# Table of point defects in crystals that contain tantalum with maximum shift of a host atom and density of states near the Fermi level

The table below lists the maximum shift of a host atom and density of states near the Fermi level of 14 point defects in crystals that contain tantalum, all calculated with PBE+D3(BJ) in GPAW 26.7.0.

| crystal | crystal structure | defect | max. shift of a host atom (Å) | DOS within 0.4 eV of the Fermi level (states/eV per atom) |
|---|---|---|---|---|
| TaNbW2Se8 | P-6m2 | Ta interstitial, cell of 37 atoms | 1.49 | 0.40 |
| TaWSe2S2 | P-6m2 | Li interstitial, cell of 25 atoms | 1.00 | 0.33 |
| TaNbW2S8 | Imm2 | S vacancy (site 2 of 4), cell of 23 atoms | 0.29 | 0.25 |
| TaNbTe4 | P-6m2 | Ta vacancy, cell of 23 atoms | 0.13 | 0.61 |
| TaMoSeS3 | P3m1 | Mo vacancy, cell of 23 atoms | 0.11 | 0.63 |
| Ta2WMoS8 | Pmm2 | Ta vacancy (site 1 of 2), cell of 23 atoms | 0.08 | 0.49 |
| TaMoTeS3 | P3m1 | Ta vacancy, cell of 23 atoms | 0.08 | 0.38 |
| ZrTaS4 | P2/m | Ta-on-Zr antisite, cell of 24 atoms | 0.08 | 0.40 |
| Ta2Mo2Se7S | P3m1 | Mo vacancy (site 2 of 2), cell of 35 atoms | 0.06 | 0.62 |
| TaVSe4 | P-6m2 | V-on-Ta antisite, −0.8% biaxial strain in the (0001) plane, cell of 24 atoms | 0.06 | 0.54 |
| TaMoSe2S2 | P-6m2 | Se vacancy, cell of 23 atoms | 0.05 | 0.44 |
| TaWS4 | P-6m2 | W-on-Ta antisite, cell of 24 atoms | 0.03 | 0.27 |
| TaMoSe3S | P3m1 | Se-on-S antisite, cell of 24 atoms | 0.03 | 0.36 |
| Ta3NbSe8 | P-6m2 | Nb-on-Ta antisite (site 1 of 2), cell of 36 atoms | 0.01 | 0.55 |

Sorting by density of states near the Fermi level doesn't put the maximum shift of a host atom values in any recognisable order for this table. The maximum shift of a host atom ranges from 0.01 Å for the Nb-on-Ta antisite in Ta3NbSe8 up to 1.49 Å for the Ta interstitial in TaNbW2Se8.